For 9 crystals that contain phosphorus, the mean nearest-neighbour distance and density were computed with VASP using HSE06+D3. The values are collected in the table below. Strictly speaking, the mean atomic mass is not an outcome of the calculations but a consequence of the composition given by the formula.

```
crystal,structure,mean atomic mass (u),mean nearest-neighbour distance (Å),density (g/cm³)
P2H2C9S2Cl2,P-1,18,1.4364,1.9
P4Se3S3,P2_1,46,2.1613,3.0
PNF2,Cmc2_1,21,1.5407,2.5
Bi4P2Se3,P-3m1,126,2.8394,7.8
PH2SeC8F3,P-1,18,1.3466,2.2
P2Se3,P2_1/c,60,2.2693,3.7
PH2C8SF3,P-1,15,1.3372,1.9
P2S3,P2_1/c,32,2.1097,2.2
AsPN2F4,Cm,26,1.6038,3.0
```

At the upper end of the mean nearest-neighbour distance values stands Bi4P2Se3 with 2.8394 Å. The lower end is held by PH2C8SF3, with 1.3372 Å. Where the mean nearest-neighbour distance is larger, the mean atomic mass is usually higher too.